The table collects PBEsol results from VASP for the band gap, mean nearest-neighbour distance and surface energy of 12 films with (11-20) faces.

<table>
<tr><th>crystal</th><th>crystal structure</th><th>film</th><th>band gap (eV)</th><th>mean nearest-neighbour distance (Å)</th><th>surface energy (J/m²)</th></tr>
<tr><td>Al2Ni(11-20)</td><td>P-3m1</td><td>5.6 Å</td><td>0.0</td><td>2.361</td><td>1.61</td></tr>
<tr><td>InAgSn(11-20)</td><td>P3m1</td><td>5.0 Å</td><td>0.0</td><td>2.831</td><td>0.56</td></tr>
<tr><td>WN(11-20)</td><td>WC type</td><td>4.3 Å</td><td>0.0</td><td>2.096</td><td>2.26</td></tr>
<tr><td>WMoN(11-20)</td><td>R3m</td><td>5.7 Å</td><td>0.0</td><td>2.011</td><td>3.01</td></tr>
<tr><td>CaMgS2(11-20)</td><td>R-3m</td><td>3.8 Å</td><td>2.6</td><td>2.459</td><td>0.73</td></tr>
<tr><td>FeCoNi(11-20)</td><td>P3m1</td><td>4.9 Å</td><td>0.0</td><td>2.368</td><td>2.68</td></tr>
<tr><td>CaZn2SbAs(11-20)</td><td>P3m1</td><td>4.3 Å</td><td>1.5</td><td>2.591</td><td>0.55</td></tr>
<tr><td>BaZrS3(11-20)</td><td>P3m1</td><td>4.5 Å</td><td>2.6</td><td>2.492</td><td>0.26</td></tr>
<tr><td>LuMg(11-20)</td><td>WC type</td><td>6.5 Å</td><td>0.0</td><td>3.194</td><td>0.98</td></tr>
<tr><td>NiAg(11-20)</td><td>WC type</td><td>4.0 Å</td><td>0.0</td><td>2.458</td><td>1.53</td></tr>
<tr><td>Cu3Au(11-20)</td><td>R-3m</td><td>6.7 Å</td><td>0.0</td><td>2.467</td><td>1.42</td></tr>
<tr><td>GaAlN2(11-20)</td><td>P3m1</td><td>9.4 Å</td><td>2.3</td><td>1.864</td><td>2.13</td></tr>
</table>

The mean nearest-neighbour distance and the surface energy run in opposite directions, with a larger mean nearest-neighbour distance generally going with a lower surface energy. LuMg(11-20) departs from this trend: its mean nearest-neighbour distance is larger than that of BaZrS3(11-20) (3.194 Å against 2.492 Å), yet its surface energy is higher (0.98 J/m² against 0.26 J/m²).